Computed band gaps for crystals that contain lithium

For 8 crystals that contain lithium, we calculated the band gaps. The calculations used HSE06@PBE and were carried out in GPAW. A separate method, r2SCAN+D3(BJ), was used to relax the structures first. Unlike the other columns, the mean atomic mass is not a calculated value. It is read off the formula.

| crystal | band gap (eV) | mean atomic mass (u) |
|---|---|---|
| Li2MgHgF6 (P4/mmm) | 1.762 | 35 |
| LiH3Se3C (Pna2_1) | 2.979 | 32 |
| Li2TeO3 (Cmm2) | 3.683 | 32 |
| Li2MgCdF6 (P4/mmm) | 3.989 | 26 |
| LiH3CS3 (Pna2_1) | 3.628 | 15 |
| LiF (I4/mmm) | 9.599 | 13 |
| LiH3CO3 (Pna2_1) | 7.318 | 9 |
| LiHO (P4/nmm) | 6.185 | 8 |

Crystals with a larger band gap tend to have a lower mean atomic mass. LiF and LiHO go against this tendency. LiF has the larger band gap, 9.599 eV against 6.185 eV. Yet its mean atomic mass is higher, 13 u against 8 u.